The values in this table are calculated mean nearest-neighbour distance and formation energy for 10 crystals that contain vanadium, obtained with PBE as implemented in the unnamed code.

\begin{tabular}{lrrr}
\hline
crystal & structure & mean nearest-neighbour distance (Å) & formation energy (eV/atom) \\
\hline
V2H & C2/m & 1.79 & -0.146 \\
V2CoNiSiGe & I2\_12\_12\_1 & 2.35 & -0.369 \\
VMnZn & Ama2 & 2.32 & 0.101 \\
Ba2VGaO6 & Pmm2 & 2.04 & -2.459 \\
VNi4Mo & C2/m & 2.53 & -0.172 \\
Nb3V2N5 & C2/m & 2.11 & -0.948 \\
NdGdV2O6 & P4/mmm & 2.08 & -2.782 \\
TiVSi2Ge2 & P2 & 2.55 & -0.362 \\
Hf2TiVSi4 & Pmm2 & 2.63 & -0.390 \\
ZrVSnC & Pmm2 & 2.23 & 0.581 \\
\hline
\end{tabular}

Within this table, the formation energy does not follow the mean nearest-neighbour distance in any clear way. Nb3V2N5 and NdGdV2O6 show that a similar mean nearest-neighbour distance need not mean a similar formation energy. The mean nearest-neighbour distances are 2.11 Å and 2.08 Å, the formation energies -0.948 eV/atom and -2.782 eV/atom.